Using PBEsol in VASP 6.6.1, we computed the defect formation energy and gap between filled and empty levels of 15 point defects in crystals that contain selenium. The table summarizes these results.

<table>
<tr><th>crystal</th><th>crystal structure</th><th>defect</th><th>defect formation energy (eV)</th><th>gap between filled and empty levels (eV)</th></tr>
<tr><td>BaSe</td><td>rock salt</td><td>O interstitial, cell of 33 atoms</td><td>−1.12</td><td>1.900</td></tr>
<tr><td>W4SeS7</td><td>–</td><td>S vacancy (site 3 of 3), sheet, cell of 35 atoms</td><td>3.15</td><td>1.383</td></tr>
<tr><td>Zn4SeS3</td><td>P3m1</td><td>S vacancy (site 2 of 3), cell of 31 atoms</td><td>3.75</td><td>1.216</td></tr>
<tr><td>BaHg2Si2Se7</td><td>Pc</td><td>Se-on-Si antisite (site 2 of 2), cell of 24 atoms</td><td>2.02</td><td>0.827</td></tr>
<tr><td>Zn2Cd2SeS3</td><td>P3m1</td><td>Cd-on-Zn antisite (site 3 of 4), cell of 48 atoms</td><td>0.23</td><td>0.792</td></tr>
<tr><td>Zn2TeSe</td><td>Cm</td><td>Se-on-Te antisite, −1.5% biaxial strain in the (11-20) plane, cell of 32 atoms</td><td>−0.68</td><td>0.546</td></tr>
<tr><td>Cd2TeSe</td><td>P-4m2</td><td>Se-on-Te antisite, cell of 32 atoms</td><td>−0.38</td><td>0.375</td></tr>
<tr><td>Zn2HgTe2Se</td><td>P3m1</td><td>Te vacancy (next to 3 Hg and 1 Zn), cell of 23 atoms</td><td>1.21</td><td>0.185</td></tr>
<tr><td>InBiSe3</td><td>–</td><td>Se vacancy (next to 2 Bi and 1 In), sheet, cell of 19 atoms</td><td>1.50</td><td>0.144</td></tr>
<tr><td>Li2Sb2Se3S</td><td>Cm</td><td>N interstitial, cell of 33 atoms</td><td>1.81</td><td>0.000</td></tr>
<tr><td>GeSeS</td><td>I2_12_12_1</td><td>Li interstitial, cell of 37 atoms</td><td>−1.04</td><td>0.000</td></tr>
<tr><td>ZrHfSe4</td><td>I-4m2</td><td>Hf vacancy, cell of 29 atoms</td><td>6.01</td><td>0.000</td></tr>
<tr><td>SnPb4Se5</td><td>R-3m</td><td>Sn-on-Se antisite (site 2 of 3), cell of 30 atoms</td><td>2.52</td><td>0.000</td></tr>
<tr><td>RuSe2</td><td>Pa-3</td><td>Ru-on-Se antisite, cell of 24 atoms</td><td>5.22</td><td>0.000</td></tr>
<tr><td>HgSe</td><td>P3_121</td><td>Hg vacancy, cell of 23 atoms</td><td>1.58</td><td>0.000</td></tr>
</table>

The table gives no clear link between the defect formation energy and the gap between filled and empty levels.